## On the density, band gap, lattice parameter c and mean nearest-neighbour distance of crystals of space group I-42d

For 8 crystals of space group I-42d, density, band gap, lattice parameter c and mean nearest-neighbour distance were calculated with PW91 in SIESTA and are tabulated below.

```
crystal,density (g/cm³),band gap (eV),c (Å),mean nearest-neighbour distance (Å)
MgSiN2,3.056,3.470,8.0385,1.86
MgSiP2,2.200,1.403,10.3197,2.35
AlAgS2,3.765,2.018,10.4836,2.36
AlCuS2,3.367,1.903,10.6074,2.30
MgSiAs2,3.429,1.334,10.8922,2.46
AlCuTe2,5.020,1.096,12.1664,2.64
AlAgTe2,5.094,1.126,12.2383,2.71
GaAgTe2,5.588,0.162,12.3794,2.73
```

Broadly, a crystal with a higher density also has a larger mean nearest-neighbour distance. This does not hold for MgSiN2 and MgSiP2. Although MgSiN2 has the higher density (3.056 g/cm³ against 2.200 g/cm³), its mean nearest-neighbour distance of 1.86 Å is smaller than the 2.35 Å of MgSiP2.